Computed lattice parameter a, formation energy and density for a set of crystals of space group Pmm2 that contain phosphorus

Using Quantum ESPRESSO, we computed the lattice parameter a, formation energy and density of 10 crystals of space group Pmm2 that contain phosphorus at the PBEsol level. The results are listed in the table.

| crystal | a (Å) | formation energy (eV/atom) | density (g/cm³) |
|---|---|---|---|
| TaNb3P4 | 3.314 | −1.09 | 7.8 |
| Mo2AsP | 3.240 | −0.51 | 8.3 |
| Al4SbAs2P | 4.062 | −0.37 | 3.6 |
| Mg2CdAsP | 3.822 | −0.37 | 4.4 |
| Al3BAs2P2 | 3.730 | −0.26 | 3.3 |
| Ga4SbAs2P | 4.045 | −0.26 | 5.2 |
| GaIn3As2P2 | 4.141 | −0.22 | 5.1 |
| Ga2In2SbAs2P | 4.185 | −0.18 | 5.4 |
| In4SbAs2P | 4.345 | −0.15 | 5.5 |
| AlGaBiP | 4.147 | −0.09 | 5.5 |

Among the crystals considered, AlGaBiP has the highest formation energy (−0.09 eV/atom), whereas TaNb3P4 has the lowest formation energy (−1.09 eV/atom). A larger lattice parameter a is, for most of the crystals, accompanied by a higher formation energy. This trend is not without exceptions. Al4SbAs2P has a larger lattice parameter a than Al3BAs2P2 (4.062 Å against 3.730 Å), yet its formation energy is lower (−0.37 eV/atom against −0.26 eV/atom). Each step down the group in the series Al4SbAs2P −0.37 eV/atom, Ga4SbAs2P −0.26 eV/atom, In4SbAs2P −0.15 eV/atom is accompanied by an increase in the formation energy. For the 4 crystals that contain gallium, we obtain a mean formation energy of −0.19 eV/atom, while the rest average −0.46 eV/atom.